Band gap and ionisation energy of films that contain oxygen from calculation

Calculated band gap and ionisation energy of 7 films that contain oxygen are collected in the table. All values were obtained with r2SCAN+rVV10 in VASP 6.6.1. The calculations start from structures previously relaxed with LDA.

```
crystal         crystal structure                   film  band gap (eV)  ionisation energy (eV)
RbLiO(11-20)             P6_3/mmc                  6.8 Å           1.35                     2.0
Ta2O5(010)                   Cmmm                 19.4 Å           1.36                     5.9
TiO2(110)                I4_1/amd                  6.6 Å           2.64                     6.8
KNO3(010)                    Pnma                 10.6 Å           2.94                     6.5
MgO(110)              zinc blende                  9.6 Å           3.54                     5.8
LiNb2HO6(0001)                  –  9 Å, H at the surface           3.86                     8.2
SiO2(001)                P4_12_12                  8.5 Å           4.33                     8.2
```

RbLiO(11-20) and Ta2O5(010) are close in band gap (1.35 eV versus 1.36 eV) but differ clearly in ionisation energy (2.0 eV versus 5.9 eV). The ionisation energy mostly increases together with the band gap. The trend does not hold for MgO(110) and TiO2(110). Although the band gap of MgO(110) is larger (3.54 eV compared with 2.64 eV), its ionisation energy is lower, at 5.8 eV against 6.8 eV.